### Table of densities of states near the Fermi level for crystals that contain zinc

The following values of densities of states near the Fermi level for 10 crystals that contain zinc are calculated, not measured. The calculations used PBE as implemented in Quantum ESPRESSO. The crystal structures were relaxed beforehand with LDA. Unlike the other columns, the mean atomic mass is fixed by the formula and was not calculated.

| crystal | mean atomic mass (u) | DOS within 0.2 eV of the Fermi level (states/eV per atom) |
|---|---|---|
| NaZn2Al2 (I4/mmm) | 41.54 | 0.368 |
| MnZn3Be3Co (P-4m2) | 42.13 | 0.506 |
| Mn6ZnAgN2 (P4/mmm) | 53.09 | 0.779 |
| MnZn2Ni (P4/mmm) | 61.10 | 0.598 |
| ZnAl4Pt (I422) | 61.40 | 0.349 |
| Mn6ZnAuN2 (P4/mmm) | 62.00 | 0.733 |
| NaZn2In2 (I4/mmm) | 76.68 | 0.325 |
| TiZn6W (P4/mmm) | 78.00 | 0.345 |
| Zn3Pd2 (P4/mmm) | 81.80 | 0.233 |
| HfZn6W (P4/mmm) | 94.33 | 0.281 |

On the whole, the mean atomic mass tends to be lower where the density of states near the Fermi level is higher. Compare Mn6ZnAuN2 and NaZn2Al2: the density of states near the Fermi level is higher for Mn6ZnAuN2 (0.733 states/eV per atom as opposed to 0.368 states/eV per atom), yet the mean atomic mass of Mn6ZnAuN2 is higher, at 62.00 u against 41.54 u.